For 12 boron interstitials, the maximum shift of a host atom and density of states near the Fermi level were calculated with PBEsol in the unnamed plane-wave code. The values are collected in the following table.

```
crystal   crystal structure                                                                     defect  max. shift of a host atom (Å)  DOS within 0.4 eV of the Fermi level (states/eV per atom)
Al3Rh2Ru             P4/mmm                                           B interstitial, cell of 25 atoms                          0.480                                                      0.253
Zr2InC             P6_3/mmc                                           B interstitial, cell of 33 atoms                          0.143                                                      0.341
Ba2MoO4              I4/mmm                                           B interstitial, cell of 36 atoms                          0.203                                                      0.355
ZrTi2N3               P-3m1                                           B interstitial, cell of 25 atoms                          0.434                                                      0.370
ThSb2                  Cmme  B interstitial, +1.5% biaxial strain in the (110) plane, cell of 25 atoms                          0.081                                                      0.374
IrO2               P4_2/mnm                                           B interstitial, cell of 25 atoms                          0.318                                                      0.397
Sc2AlSi2             P4/mbm                                           B interstitial, cell of 31 atoms                          0.109                                                      0.399
CaIrO3                 Cmcm                                           B interstitial, cell of 31 atoms                          0.378                                                      0.409
Al4CoNi3              Im-3m                                           B interstitial, cell of 33 atoms                          0.365                                                      0.491
FeCo              CsCl type                                           B interstitial, cell of 33 atoms                          0.397                                                      0.737
Co3W               P6_3/mmc                                           B interstitial, cell of 25 atoms                          0.126                                                      0.810
V15Ru                 Pm-3m                                           B interstitial, cell of 33 atoms                          0.523                                                      1.251
```

Here the density of states near the Fermi level varies without clear regard to the maximum shift of a host atom. Among these crystals, the B interstitial in V15Ru has the largest maximum shift of a host atom, at 0.523 Å, and the B interstitial in ThSb2 the smallest, at 0.081 Å.